## Calculated lattice parameter a, basal-plane Drude plasma energy and product of resistivity and mean free path of crystals of space group P3m1 that contain rhodium

The table lists the lattice parameter a, basal-plane Drude plasma energy and product of resistivity and mean free path of 10 crystals of space group P3m1 that contain rhodium. All values were calculated with PBEsol in the unnamed code.

```
crystal  a (Å)  basal-plane Drude plasma energy (eV)  resistivity × mean free path (×10⁻¹⁶ Ω m²)
TiAl2Rh   2.89                                   3.9                                        9.93
AlNiRh    2.71                                   6.0                                        9.12
AgRh      2.75                                   6.0                                        8.16
CuRh      2.63                                   6.2                                        7.09
Al2CuRh   2.80                                   6.3                                        8.62
AgRh2Ru   2.71                                   6.5                                        6.38
NiRhRu2   2.67                                   6.7                                        5.59
AlRh      2.80                                   6.8                                        7.76
AgRhRu2   2.70                                   7.4                                        5.88
RhRu      2.68                                   8.4                                        4.98
```

The table shows a tendency. A larger product of resistivity and mean free path usually comes with a larger lattice parameter a. An exception appears with AlNiRh and AlRh. With 9.12 ×10⁻¹⁶ Ω m², AlNiRh has the larger product of resistivity and mean free path, while AlRh has 7.76 ×10⁻¹⁶ Ω m². The lattice parameter a of AlNiRh, 2.71 Å, is smaller than the 2.80 Å of AlRh. The tendency also fails for CuRh relative to AgRhRu2. Here CuRh is the crystal with the larger product of resistivity and mean free path, 7.09 ×10⁻¹⁶ Ω m² as opposed to 5.88 ×10⁻¹⁶ Ω m². Its lattice parameter a, however, is smaller than that of AgRhRu2, with 2.63 Å as opposed to 2.70 Å. No crystal in the table exceeds the lattice parameter a of TiAl2Rh, which is 2.89 Å. None falls below that of CuRh, which is 2.63 Å.